The following 10 crystals of space group P3m1 that contain arsenic were calculated with MACE-MPA-0+D3(BJ). The program was MACE 0.3.16. The table shows their lattice parameter a and formation energy.

\begin{tabular}{lrr}
\hline
crystal & a (Å) & formation energy (eV/atom) \\
\hline
In6SbAs5 & 4.38 & -0.1459 \\
Ga6SbAs5 & 4.06 & -0.2649 \\
AlInAs2 & 4.15 & -0.2750 \\
ScGaIn2As4 & 4.23 & -0.3332 \\
Al4SbAs2P & 4.02 & -0.3425 \\
Al6SbAs5 & 4.05 & -0.3527 \\
AlGa2As3 & 4.02 & -0.3555 \\
Al3As2P & 3.95 & -0.4676 \\
Al2GaAsP2 & 3.91 & -0.4683 \\
Al2AsP & 3.92 & -0.4958 \\
\hline
\end{tabular}

Of all entries, In6SbAs5 has the largest lattice parameter a (4.38 Å). At the other end stands Al2GaAsP2, with 3.91 Å. The lattice parameter a and the formation energy tend to rise together. Where the lattice parameter a is larger, the formation energy is mostly higher too. ScGaIn2As4 is an exception. Its lattice parameter a is larger than that of Ga6SbAs5 (4.23 Å against 4.06 Å). Yet its formation energy, -0.3332 eV/atom, is lower than that of Ga6SbAs5, -0.2649 eV/atom. Consider the 3 crystals that contain indium. Their mean lattice parameter a is 4.25 Å. The remaining crystals average 3.99 Å.